The following table gives calculated values for the surface energy and mean nearest-neighbour distance of 7 films with (10-11) faces. All values come from MEAM calculations performed in LAMMPS 22 Jul 2025.

\begin{tabular}{lrrrr}
\hline
crystal & crystal structure & film & surface energy (J/m²) & mean nearest-neighbour distance (Å) \\
\hline
Zr(10-11) & hcp & 9.9 Å & 2.407 & 3.10 \\
Rh(10-11) & hcp & 12.3 Å & 2.747 & 2.68 \\
Ti(10-11) & hcp & 15.4 Å & 2.364 & 2.86 \\
AlCo(10-11) & R-3m & 4.7 Å & 1.332 & 2.35 \\
Cu(10-11) & hcp & 7.9 Å & 1.277 & 2.50 \\
NiPd(10-11) & R-3m & 9.3 Å & 1.493 & 2.53 \\
Cu4Pt(10-11) & R-3m & 4.5 Å & 1.409 & 2.46 \\
\hline
\end{tabular}

Among the crystals in the table, Zr(10-11) has the largest mean nearest-neighbour distance, at 3.10 Å, while AlCo(10-11) has the smallest, at 2.35 Å. A higher surface energy is usually accompanied by a larger mean nearest-neighbour distance in this table. An exception is Rh(10-11) compared with Zr(10-11). Its surface energy is higher: 2.747 J/m² versus 2.407 J/m². Its mean nearest-neighbour distance is smaller: 2.68 Å versus 3.10 Å.